Calculated minimum optical phonon frequency, basal-plane Drude plasma energy and shear modulus of crystals of space group P3m1 that contain germanium

Unnamed-code calculations with PBEsol gave the minimum optical phonon frequency, basal-plane Drude plasma energy and shear modulus of the 7 crystals of space group P3m1 that contain germanium in the table.

| crystal | min. optical phonon at Γ (cm⁻¹) | basal-plane Drude plasma energy (eV) | shear modulus (GPa) |
|---|---|---|---|
| TaWGe | 66 | 4.48 | 64.9 |
| InAuPdGe | 79 | 7.22 | 12.9 |
| WGeC2 | 102 | 3.80 | 95.3 |
| TaNbGe | 133 | 4.73 | 38.2 |
| TiMoGe | 139 | 3.17 | 24.9 |
| WMoGeC | 157 | 3.54 | 162.5 |
| WMoSiGe | 162 | 3.25 | 110.9 |

On the whole, the minimum optical phonon frequency is lower for crystals whose basal-plane Drude plasma energy is higher. Not every pair fits. Although the basal-plane Drude plasma energy of InAuPdGe is higher than that of TaWGe (7.22 eV, 4.48 eV), its minimum optical phonon frequency, 79 cm⁻¹, is higher than the 66 cm⁻¹ of TaWGe. Crystals that contain molybdenum (3 in the table) average 153 cm⁻¹ in minimum optical phonon frequency, while the others average 95 cm⁻¹. The highest minimum optical phonon frequency belongs to WMoSiGe, at 162 cm⁻¹, and the lowest minimum optical phonon frequency to TaWGe, at 66 cm⁻¹. Calculations of this kind do not show whether all of these crystals can be made. Some exist only on paper.